**Table of transverse speed of sound, c-axis Drude plasma energy, elastic constant C33 and longitudinal speed of sound for crystals of space group I4/mmm**

All values in the table were calculated with PBEsol in GPAW and give the transverse speed of sound, c-axis Drude plasma energy, elastic constant C33 and longitudinal speed of sound of 8 crystals of space group I4/mmm.

```
crystal  transverse speed of sound (km/s)  c-axis Drude plasma energy (eV)  C33 (GPa)  longitudinal speed of sound (km/s)
InAu2                               1.114                             7.89      237.9                               3.046
TaMo2                               3.015                             6.73      432.3                               5.665
WMo2                                3.192                             8.13      508.8                               5.948
TiMo2                               3.299                             4.59      341.6                               6.220
NbMo2                               3.268                             6.93      420.7                               6.259
TiH2                                2.565                             3.32      172.4                               6.888
WSi2                                4.482                             3.06      560.0                               7.093
V2Al                                4.363                             2.16      246.6                               7.508
```

In the table, the highest c-axis Drude plasma energy belongs to WMo2 (8.13 eV) and the lowest c-axis Drude plasma energy to V2Al (2.16 eV). As a tendency, a lower c-axis Drude plasma energy is found together with a higher longitudinal speed of sound. Compared with InAu2, WMo2 has the higher longitudinal speed of sound (5.948 km/s against 3.046 km/s), yet its c-axis Drude plasma energy is higher, at 8.13 eV against 7.89 eV. The 4 crystals that contain molybdenum have a mean c-axis Drude plasma energy of 6.60 eV, the others one of 4.11 eV.